Calculated effective hole mass, effective electron mass, mean nearest-neighbour distance and density across crystals that contain zinc

Below are 11 crystals that contain zinc. For each one the table gives the effective hole mass, effective electron mass, mean nearest-neighbour distance and density, as calculated with r2SCAN+D4 in the unnamed plane-wave code.

| crystal | hole mass (mₑ) | electron mass (mₑ) | mean nearest-neighbour distance (Å) | density (g/cm³) |
|---|---|---|---|---|
| Ca2ZnO3 (P-3m1) | 0.92 | 0.406 | 2.2778 | 4.41 |
| Mg2ZnO3 (P-3m1) | 1.11 | 0.338 | 2.0995 | 4.79 |
| SrZn2O3 (Immm) | 1.04 | 0.303 | 2.0979 | 6.04 |
| Zn2GaPN4 (I-4) | 1.01 | 0.301 | 1.7808 | 5.69 |
| Zn2AlAgS4 (I-42m) | 0.70 | 0.219 | 2.3063 | 4.06 |
| Mg5ZnSe6 (R3) | 0.56 | 0.210 | 2.5155 | 3.60 |
| Zn2GaNO2 (Cmc2_1) | 0.67 | 0.187 | 1.9134 | 5.89 |
| Zn5SeS4 (R3m) | 0.43 | 0.184 | 2.3333 | 4.44 |
| ZnGa2CdCu2S6 (P1) | 0.49 | 0.168 | 2.2925 | 4.51 |
| Mg3Zn2CdSe6 (P3m1) | 0.53 | 0.162 | 2.5129 | 4.33 |
| ZnHgSe2 (Pna2_1) | 0.16 | 0.053 | 2.4969 | 6.88 |

The table spans mean nearest-neighbour distance values from 1.7808 Å for Zn2GaPN4 up to 2.5155 Å for Mg5ZnSe6. On the whole, effective hole mass and mean nearest-neighbour distance pull in opposite directions here: where the effective hole mass is larger, the mean nearest-neighbour distance is usually smaller. Counterexample: Mg5ZnSe6, effective hole mass 0.56 mₑ, mean nearest-neighbour distance 2.5155 Å, against Zn5SeS4, effective hole mass 0.43 mₑ, mean nearest-neighbour distance 2.3333 Å. The effective hole mass is larger for Mg5ZnSe6, the mean nearest-neighbour distance larger.